The table below lists the maximum zone-centre phonon frequency without LO shift, elastic constant C11, transverse speed of sound and elastic constant C33 of 8 crystals of space group P4/mmm, as calculated with MACE-MPA-0 in MACE 0.3.16.

```
crystal	max. phonon at Γ, no LO shift (cm⁻¹)	C11 (GPa)	transverse speed of sound (km/s)	C33 (GPa)
BaSnTeO2	218.3	123.6	2.0	76
MnCuAg2	189.0	127.1	1.9	112
Al5Co	282.5	162.4	3.2	128
SrZnO2	454.3	180.5	3.3	206
ZrZn2Ga	208.6	200.9	3.2	182
NiAgPt2	197.7	225.7	2.0	224
TiCo2Ag	259.6	251.1	3.0	238
Ba2LaTi3O8	479.9	267.8	3.5	173
```

A higher transverse speed of sound is generally accompanied by a higher maximum zone-centre phonon frequency without LO shift in this table. One exception is ZrZn2Ga. Its transverse speed of sound of 3.2 km/s exceeds the 3.0 km/s of TiCo2Ag, while its maximum zone-centre phonon frequency without LO shift, at 208.6 cm⁻¹, is lower than that of TiCo2Ag, at 259.6 cm⁻¹.